Distance to the site's neighbours, change in volume per atom and density of states near the Fermi level of point defects in crystals that contain copper

The table below lists the distance to the site's neighbours, change in volume per atom and density of states near the Fermi level of 6 point defects in crystals that contain copper, all calculated with PBEsol in Quantum ESPRESSO.

| crystal | crystal structure | defect | mean distance to neighbours (Å) | change in volume (%) | DOS within 0.4 eV of the Fermi level (states/eV per atom) |
|---|---|---|---|---|---|
| SrCuSb | P6_3/mmc | 25% Sc | 2.9642 | -6.858 | 0.325 |
| CuAu | P4/mmm | 6.25% Ag | 2.7735 | 1.265 | 0.292 |
| Al2Cu | antifluorite | Zn-doped, cell of 24 atoms | 2.5478 | 1.110 | 0.274 |
| Cu | fcc | Fe-doped, cell of 27 atoms | 2.5002 | -0.274 | 0.477 |
| CoNiCu | P3m1 | 25% Mn | 2.4953 | 1.067 | 1.042 |
| Ti4Cu2O | F-43m | Li-doped, cell of 28 atoms | 2.4487 | 0.179 | 1.022 |

A higher density of states near the Fermi level mostly comes with a smaller distance to the site's neighbours in this table, though not in every case. Exceptions exist. For SrCuSb with 25% Sc, the density of states near the Fermi level is 0.325 states/eV per atom and the distance to the site's neighbours 2.9642 Å, for Zn-doped Al2Cu they are 0.274 states/eV per atom and 2.5478 Å, so the density of states near the Fermi level of SrCuSb with 25% Sc is higher while its distance to the site's neighbours is larger. The highest density of states near the Fermi level in the table belongs to CoNiCu with 25% Mn (1.042 states/eV per atom). The lowest density of states near the Fermi level belongs to Zn-doped Al2Cu (0.274 states/eV per atom).